Crystals that contain oxygen, net spin moment per atom and volume per atom from calculation

The table lists the net spin moment per atom and volume per atom of 13 crystals that contain oxygen, calculated with PBEsol in VASP 6.6.1. The mean atomic mass is not a calculated quantity. It follows directly from the chemical formula.

| crystal | net moment per atom (μB) | mean atomic mass (u) | volume per atom (Å³) |
|---|---|---|---|
| V2Si2O7 (Fd-3m) | 0.364 | 25 | 8.587 |
| TaFePb2O6 (Fm-3m) | 0.499 | 75 | 12.692 |
| VMnCr4O8 (F-43m) | 1.337 | 32 | 10.381 |
| Mn2CrO4 (C2/c) | 0.286 | 32 | 10.493 |
| MoSnO4 (Cmmm) | 0.323 | 46 | 11.838 |
| Zr3MoO8 (C222) | 0.166 | 41 | 13.805 |
| AlInCu3O6 (R3m) | 0.220 | 39 | 11.214 |
| VMnPb2O6 (Pmm2) | 0.355 | 62 | 11.879 |
| Mg2Re2O7 (Fd-3m) | 0.271 | 48 | 11.401 |
| CoO (P4_2/mmc) | 0.228 | 37 | 9.186 |
| CaFePbBiO6 (F-43m) | 0.289 | 61 | 13.191 |
| ZnNi2O4 (I4_1/a) | 0.284 | 35 | 9.700 |
| FeHO2 (C2/c) | 0.000 | 22 | 8.553 |

Crystals with a larger volume per atom tend to have a higher mean atomic mass. Compared with VMnPb2O6, Zr3MoO8 has a larger volume per atom (13.805 Å³ against 11.879 Å³), while its mean atomic mass is lower (41 u against 62 u). Mn2CrO4 and CoO also depart from the trend. Mn2CrO4 has the larger volume per atom (10.493 Å³ against 9.186 Å³), but its mean atomic mass is lower than that of CoO (32 u against 37 u).